### Calculated density of states near the Fermi level, distance to the site's neighbours and change in volume per atom of point defects in crystals that contain indium

Listed here are the density of states near the Fermi level, distance to the site's neighbours and change in volume per atom of 10 point defects in crystals that contain indium, each value calculated with PBEsol in VASP.

| crystal | crystal structure | defect | DOS within 0.4 eV of the Fermi level (states/eV per atom) | mean distance to neighbours (Å) | change in volume (%) |
|---|---|---|---|---|---|
| In2Ag9Sn | P-3m1 | 25% Hg | 0.29 | 2.9337 | −0.11 |
| CaIn2 | P6_3/mmc | 25% Ag | 0.49 | 3.1435 | −4.35 |
| AlIn2PN2 | P3m1 | Ge-doped, cell of 36 atoms | 0.13 | 2.4257 | 0.52 |
| InPd | CsCl type | Ag-doped, cell of 32 atoms | 0.34 | 2.8694 | −0.73 |
| In2TeC | R3m | 12.5% Zn | 0.18 | 2.1459 | −3.16 |
| Mg2In | P-62m | 5.56% Au | 0.38 | 3.0899 | −2.03 |
| In2AsN | R3m | 7.14% Sn | 0.21 | 2.3591 | 0.66 |
| In2Hg | I4/mmm | 5.56% Cd | 0.39 | 3.2841 | −0.28 |
| Zr2InC | P6_3/mmc | Cd-doped, cell of 32 atoms | 0.40 | 3.2412 | 0.00 |
| InPd2Sb | P4/mmm | 25% Al | 0.35 | 2.6197 | −3.04 |

In this table the highest density of states near the Fermi level belongs to CaIn2 with 25% Ag, with 0.49 states/eV per atom, and the lowest density of states near the Fermi level to Ge-doped AlIn2PN2, with 0.13 states/eV per atom. As a rule, the distance to the site's neighbours and the density of states near the Fermi level rise together in this table, though not in every case. I note In2Ag9Sn with 25% Hg and InPd2Sb with 25% Al as one departure from the rule. The distance to the site's neighbours of In2Ag9Sn with 25% Hg (2.9337 Å) is larger than that of InPd2Sb with 25% Al (2.6197 Å), and still its density of states near the Fermi level, 0.29 states/eV per atom, is lower than 0.35 states/eV per atom.